Calculations with PBEsol in VASP give the change in volume per atom and distance to the site's neighbours of 8 point defects in crystals that contain silicon, collected in the table.

| crystal | crystal structure | defect | change in volume (%) | mean distance to neighbours (Å) |
|---|---|---|---|---|
| NbSiC2 | P3m1 | N-doped, cell of 36 atoms | −0.49 | 1.9594 |
| HfSi2N4 | Imma | 12.5% Sb | 6.75 | 2.1018 |
| TiSi | Cmmm | 25% Hf | 5.96 | 2.7850 |
| TiTaSi4 | F222 | 16.7% Sc | 0.82 | 2.6969 |
| SiGe | R3m | 20% Ga | 1.60 | 2.4267 |
| SiC | P6_3mc | B-doped, cell of 48 atoms | 0.91 | 1.9459 |
| ZrTiSi2 | Pm | 25% Ta | −0.03 | 2.6974 |
| ZnSiP2 | P3m1 | 11.1% Cu | −0.97 | 2.2161 |

At the extremes of change in volume per atom lie HfSi2N4 with 12.5% Sb, with 6.75 %, and ZnSiP2 with 11.1% Cu, with −0.97 %. Knowing the change in volume per atom of a crystal in this table says little about its distance to the site's neighbours.